Calculated density and lattice parameter a of crystals of the Cu3Au type that contain carbon

Calculations with PBE in VASP gave the density and lattice parameter a of 13 crystals of the Cu3Au type that contain carbon. The table shows the results.

```json
[
  {"crystal": "FeC3", "density (g/cm³)": 5.2, "a (Å)": 3.09},
  {"crystal": "CoC3", "density (g/cm³)": 5.2, "a (Å)": 3.11},
  {"crystal": "TiC3", "density (g/cm³)": 4.3, "a (Å)": 3.20},
  {"crystal": "SiC3", "density (g/cm³)": 3.2, "a (Å)": 3.21},
  {"crystal": "MoC3", "density (g/cm³)": 6.5, "a (Å)": 3.24},
  {"crystal": "OsC3", "density (g/cm³)": 10.9, "a (Å)": 3.26},
  {"crystal": "MgC3", "density (g/cm³)": 2.9, "a (Å)": 3.26},
  {"crystal": "HfC3", "density (g/cm³)": 9.3, "a (Å)": 3.37},
  {"crystal": "PtC3", "density (g/cm³)": 9.9, "a (Å)": 3.39},
  {"crystal": "Mo3C", "density (g/cm³)": 9.4, "a (Å)": 3.76},
  {"crystal": "Sn3C", "density (g/cm³)": 6.8, "a (Å)": 4.50},
  {"crystal": "K3C", "density (g/cm³)": 1.6, "a (Å)": 5.12},
  {"crystal": "Ba3C", "density (g/cm³)": 5.2, "a (Å)": 5.15}
]
```

The lattice parameter a and the density show no clear relation in this table. With 3.24 Å and 3.26 Å, MoC3 and OsC3 hardly differ in lattice parameter a. In density they clearly do, with 6.5 g/cm³ and 10.9 g/cm³. In this table, the density of OsC3 is the highest, at 10.9 g/cm³. That of K3C is the lowest, at 1.6 g/cm³. Volumes from PBE are usually slightly larger than measured ones, so densities are slightly too low.